**Mean nearest-neighbour distance and density of crystals that contain magnesium**

This entry covers 14 crystals that contain magnesium. Their mean nearest-neighbour distance and density were calculated with PET-OMat-S, using UPET. The mean atomic mass needs no calculation. The formula fixes it.

```
crystal               mean atomic mass (u)  mean nearest-neighbour distance (Å)  density (g/cm³)
Mg5Zn2Se7 (Immm)                     57.51                                 2.72             4.66
LiMg2Ge (F-43m)                      32.05                                 2.91             2.79
Mg6AsP3 (R-3m)                       31.37                                 2.61             2.33
LiMg14Sn (Amm2)                      29.12                                 3.15             2.14
LaMgTl (P-62m)                      122.53                                 3.15             7.04
MgNiO2 (R-3m)                        28.75                                 2.11             5.03
Mg5ZnO6 (Cmmm)                       23.57                                 2.13             4.02
Mg3Pd5 (Pbam)                        75.63                                 2.68             7.93
Mg3Zn3Se5S (Cm)                      58.00                                 2.48             3.91
Na4Mg2SeS3 (Fmm2)                    31.57                                 2.66             2.01
Mg14CoCuO16 (P4/mmm)                 22.46                                 2.12             3.85
MgHCl (P6_3/mmc)                     20.25                                 2.04             1.67
LiMg14BiO16 (P4/mmm)                 25.38                                 2.07             4.10
LaMgSi (I4_1md)                      63.77                                 2.84             4.16
```

Crystals with a higher mean atomic mass mostly have a larger mean nearest-neighbour distance as well. The tendency has exceptions. Compare Mg3Zn3Se5S with LiMg14Sn. The mean atomic mass of Mg3Zn3Se5S is higher, at 58.00 u versus 29.12 u. Its mean nearest-neighbour distance, at 2.48 Å versus 3.15 Å, is smaller all the same. One more exception comes from Mg3Pd5 and LiMg2Ge. Although the mean atomic mass of Mg3Pd5 is higher at 75.63 u, compared with 32.05 u for LiMg2Ge, the mean nearest-neighbour distance of Mg3Pd5 is smaller at 2.68 Å, compared with 2.91 Å for LiMg2Ge. LiMg14Sn and MgNiO2 match closely in mean atomic mass (29.12 u, 28.75 u). Their mean nearest-neighbour distance values of 3.15 Å and 2.11 Å do not.